## Table of change in volume per atom and distance to the site's neighbours for point defects in crystals that contain tungsten

Calculations with rev-vdW-DF2 in VASP 6.6.1 were carried out for 7 point defects in crystals that contain tungsten, and the resulting change in volume per atom and distance to the site's neighbours are tabulated below.

```
crystal   crystal structure                                              defect  change in volume (%)  mean distance to neighbours (Å)
WMoTe4                P-6m2                          Cr-doped, cell of 24 atoms                -0.683                           2.6597
W4Te3Se5               P3m1                                             6.67% P                -0.643                           2.4128
WMoSe2S2               P3m1                                              25% Sb                 1.718                           2.8894
WMoSe4                 Pmmn                                            12.5% Bi                 3.891                           2.9202
VWS4                  P-6m2                          Cr-doped, cell of 24 atoms                -1.228                           2.3150
WSe2               P6_3/mmc  12.5% Fe, +4.5% biaxial strain in the (0001) plane                -0.964                           2.4821
W2Te2SeS               P3m1                                              25% Sb                -0.809                           2.8533
```

The change in volume per atom mostly increases along with the distance to the site's neighbours. This does not hold for W2Te2SeS with 25% Sb and W4Te3Se5 with 6.67% P. The distance to the site's neighbours of W2Te2SeS with 25% Sb is larger, 2.8533 Å against 2.4128 Å, while its change in volume per atom is smaller, -0.809 % against -0.643 %. For the 3 crystals that contain molybdenum, the change in volume per atom averages 1.642 %. The remaining crystals average -0.911 %.